Crystals of space group Pm that contain tin: densities

The densities given here for 10 crystals of space group Pm that contain tin are computed values. They come from PBEsol calculations carried out with the unnamed code. The column for mean atomic mass needs no calculation. The formula of each crystal determines it.

```
crystal         mean atomic mass (u)  density (g/cm³)
Si5Ge6Sn                          58            4.306
Si5SnAs8                          61            4.367
SiGe4SnN8                         39            5.180
SiGeSn4N8                         49            5.531
Si4Ge3Sn2Pb2C5                    65            6.166
Zn3AlAg3Sn                        83            7.985
NiCuAgSn                          87            9.779
Cu2Ag10Sn3Sb                     105            9.933
CuAgPdSn                          99           10.380
Ag5PdSn2                         110           10.387
```

Crystals with a higher mean atomic mass tend to have a higher density. The trend is not strict. An example against the trend is Si5Ge6Sn. Its mean atomic mass of 58 u exceeds the 39 u of SiGe4SnN8. Its density of 4.306 g/cm³ is nonetheless lower than that of SiGe4SnN8, which is 5.180 g/cm³. Si5Ge6Sn has heavier atoms than SiGe4SnN8 but is still the less dense crystal. This follows entirely from the room its atoms take up. The volume per atom of Si5Ge6Sn is 22.33 Å³, while that of SiGe4SnN8 is 12.58 Å³. Of all crystals listed, Ag5PdSn2 has the highest density (10.387 g/cm³). Si5Ge6Sn has the lowest density (4.306 g/cm³). Averaged over the 5 crystals that contain silicon, the density is 5.110 g/cm³. Averaged over the rest, it is 9.693 g/cm³.